Calculated density of states near the Fermi level, work function and net spin moment per atom for films with (110) faces

For 6 films with (110) faces, density of states near the Fermi level, work function and net spin moment per atom were computed at the r2SCAN level with VASP, as listed below. Structures were relaxed beforehand with PBE.

| crystal | crystal structure | film | DOS within 0.2 eV of the Fermi level (states/eV per atom) | work function (eV) | net moment per atom (μB) |
|---|---|---|---|---|---|
| MnNi(110) | CsCl type | 6.2 Å | 0.518 | 4.48 | 2.352 |
| CoNiCu(110) | I4mm | 3.5 Å | 0.792 | 4.75 | 0.906 |
| AlCoCu(110) | half-Heusler | 3.9 Å | 0.554 | 4.24 | 0.448 |
| Co2NiIr(110) | Pmmm | 4.2 Å | 1.059 | 5.08 | 1.481 |
| MnGa(110) | P4/mmm | 11.5 Å | 0.498 | 4.50 | 1.560 |
| TiCrN2(110) | P4/mmm | 4.2 Å | 0.372 | 3.29 | 0.759 |

The density of states near the Fermi level and the work function tend to increase together across the table. The trend breaks for AlCoCu(110) and MnGa(110). Although the density of states near the Fermi level of AlCoCu(110) is higher, at 0.554 states/eV per atom against 0.498 states/eV per atom, its work function of 4.24 eV is smaller than the 4.50 eV of MnGa(110). Averaged over the 3 crystals that contain nickel, the work function is 4.77 eV. The remaining entries average 4.01 eV.